### Crystals of space group Fm-3m: density, elastic constant C44 and elastic constant C11

The table below covers 18 crystals of space group Fm-3m. For each one it gives the density, elastic constant C44 and elastic constant C11 as I computed them with SevenNet-0 in SevenNet.

| crystal | density (g/cm³) | C44 (GPa) | C11 (GPa) |
|---|---|---|---|
| Ba2TaAlO6 | 7.3 | 117.17 | 217.4 |
| HfFeIr6 | 19.5 | 101.43 | 376.8 |
| NiW3 | 16.8 | 97.24 | 303.5 |
| BaTi2SnO6 | 5.8 | 95.80 | 270.5 |
| SrTi2SnO6 | 5.4 | 88.54 | 286.6 |
| CaTi2SnO6 | 4.8 | 83.72 | 300.9 |
| Ti2SnPbO6 | 6.9 | 81.73 | 282.9 |
| K2NbVO6 | 4.3 | 80.41 | 119.3 |
| Ca2MgSO6 | 3.7 | 80.09 | 248.6 |
| Ca2TiMnO6 | 4.1 | 79.48 | 261.4 |
| Sr2CuAsO6 | 5.8 | 77.37 | 156.3 |
| BaCaSn2O6 | 6.0 | 76.07 | 259.1 |
| HfNbIr6 | 19.3 | 58.21 | 381.1 |
| K2SiF6 | 2.6 | 10.18 | 33.7 |
| Cs2AgAsCl6 | 3.7 | 7.93 | 21.5 |
| K2CoAgF6 | 3.9 | 5.47 | 70.1 |
| TiSnF6 | 2.9 | 2.26 | 99.9 |
| Rb2ScInF6 | 3.6 | 0.13 | 72.7 |

The density and the elastic constant C44 follow each other fairly well: a higher density mostly means a higher elastic constant C44, with some exceptions. I'd point to HfNbIr6 and SrTi2SnO6 as one exception. The density is 19.3 g/cm³ for HfNbIr6 and 5.4 g/cm³ for SrTi2SnO6, while the elastic constant C44 is 58.21 GPa for HfNbIr6 and 88.54 GPa for SrTi2SnO6, so the elastic constant C44 of HfNbIr6 is lower despite its higher density. Taking only the 4 crystals that contain fluorine, the average elastic constant C44 is 4.51 GPa. The remaining crystals average 80.37 GPa. Replacing one element by the next one down its group (CaTi2SnO6 83.72 GPa, SrTi2SnO6 88.54 GPa, BaTi2SnO6 95.80 GPa) raises the elastic constant C44 every time. I get the highest elastic constant C44 for Ba2TaAlO6, 117.17 GPa, and the lowest elastic constant C44 for Rb2ScInF6, 0.13 GPa.